Here we have calculated the maximum zone-centre phonon frequency without LO shift and volume per atom for 17 crystals of space group P3m1, using SevenNet-l3i5 as the method and SevenNet as the program, and collected the results in a table. The values of mean atomic mass are not outcomes of the calculations but follow from the formula of each crystal.

| crystal | mean atomic mass (u) | max. phonon at Γ, no LO shift (cm⁻¹) | volume per atom (Å³) |
|---|---|---|---|
| Al2InSb3 | 89.01 | 269 | 32.252 |
| MgHgSe2 | 95.71 | 250 | 28.986 |
| SiGe3Pb2 | 110.06 | 318 | 28.578 |
| Ge3Pb | 106.27 | 216 | 28.499 |
| Zn2TeSe | 84.33 | 192 | 26.704 |
| LiBTe2 | 68.24 | 537 | 22.983 |
| HfTaSnC | 122.54 | 698 | 19.539 |
| RbAgGeF6 | 42.22 | 561 | 17.077 |
| Ni3Se2S | 61.01 | 358 | 16.980 |
| Si3CO8 | 18.69 | 1335 | 15.319 |
| HfTaC | 123.82 | 557 | 15.165 |
| CdGeN2 | 53.26 | 755 | 13.995 |
| Al3Ni2Cu3Pd4 | 67.89 | 304 | 13.391 |
| CaBe2CS | 20.43 | 837 | 13.056 |
| Si5GeC6 | 23.76 | 870 | 10.789 |
| Nb3VCN3 | 47.96 | 779 | 10.686 |
| HfCr2CN2 | 53.75 | 649 | 9.886 |

There is a clear inverse trend between the maximum zone-centre phonon frequency without LO shift and the volume per atom. On the whole, the crystals with a higher maximum zone-centre phonon frequency without LO shift show a smaller volume per atom. We should not expect the rule to hold for every pair. For HfTaSnC and Al3Ni2Cu3Pd4, the maximum zone-centre phonon frequency without LO shift values are 698 cm⁻¹ and 304 cm⁻¹, so HfTaSnC has the higher one, but the volume per atom values are 19.539 Å³ and 13.391 Å³, and the volume per atom of HfTaSnC is larger. The tendency also fails for Si3CO8 compared with HfCr2CN2. Here Si3CO8 is the crystal with the higher maximum zone-centre phonon frequency without LO shift (1335 cm⁻¹ versus 649 cm⁻¹), and still its volume per atom is larger, since it comes to 15.319 Å³, whereas HfCr2CN2 has 9.886 Å³. Reading down the column, we find that the maximum zone-centre phonon frequency without LO shift is highest for Si3CO8, at 1335 cm⁻¹, and lowest for Zn2TeSe, at 192 cm⁻¹. The mean maximum zone-centre phonon frequency without LO shift is 818 cm⁻¹ for the 7 crystals that contain carbon and 376 cm⁻¹ for the crystals that remain.